Calculated effective electron mass, volume per atom and density for crystals that contain sodium

Below you will find 8 crystals that contain sodium. Their effective electron mass, volume per atom and density were calculated with TPSS, and VASP 6.6.1 was the program used.

| crystal | structure | electron mass (mₑ) | volume per atom (Å³) | density (g/cm³) |
|---|---|---|---|---|
| NaGeI3 | cubic perovskite | 0.1 | 39.926 | 3.96 |
| CsNaPdI2Br4 | I-4m2 | 0.2 | 35.431 | 4.35 |
| NaI | rock salt | 0.3 | 34.466 | 3.61 |
| Na4IBr3 | Pm-3m | 0.3 | 29.342 | 3.24 |
| Na2SnCl6 | Fm-3m | 0.5 | 27.890 | 2.50 |
| Na2Mg2SbP | P4mm | 0.2 | 24.707 | 2.77 |
| NaLiCl2 | P4/mmm | 0.4 | 20.192 | 2.07 |
| Na2PtC2 | P-3m1 | 0.1 | 18.633 | 4.72 |

Among these crystals, Na2PtC2 has the highest density (4.72 g/cm³). The lowest value, 2.07 g/cm³, is found for NaLiCl2. As a general pattern, the density tends to be lower where the effective electron mass is larger. Some crystals may not follow it. Exceptions do occur, such as NaI compared with Na2Mg2SbP. With 0.3 mₑ against 0.2 mₑ, NaI has the larger effective electron mass, but its density (3.61 g/cm³) is higher than that of Na2Mg2SbP (2.77 g/cm³).